Films with (010) faces: calculated surface energy and mean nearest-neighbour distance

Calculations with PET-OMat-S+D3(BJ) in UPET supply the surface energy and mean nearest-neighbour distance of the 12 films with (010) faces gathered in the following table.

```
crystal	crystal structure	film	surface energy (J/m²)	mean nearest-neighbour distance (Å)
Y2Si2O7(010)	P2_1/c	5.4 Å	1.250	1.74
NbVO5(010)	Cm	3.7 Å	0.640	1.77
TaVO5(010)	P2_1/m	7.4 Å	0.729	1.80
TiO2(010)	Pbca	13.9 Å	1.264	1.87
MgZn3O4(010)	Amm2	7.9 Å	2.779	1.91
MgSn2O3(010)	P2_1/m	4.0 Å	0.757	2.06
Al2BAs3(010)	Imm2	11.4 Å	1.177	2.23
AlGa3S6(010)	Cm	3.7 Å	0.497	2.23
FeAs2(010)	Pnnm	11.7 Å	1.751	2.33
AlInAsP(010)	Pm	6.1 Å	0.871	2.43
ZnSb(010)	Pbca	11.7 Å	0.598	2.62
TaNbSb2(010)	Imm2	5.6 Å	2.045	2.83
```

The mean nearest-neighbour distance ranges from 1.74 Å for Y2Si2O7(010) to 2.83 Å for TaNbSb2(010). Here the surface energy and the mean nearest-neighbour distance appear to vary independently of each other.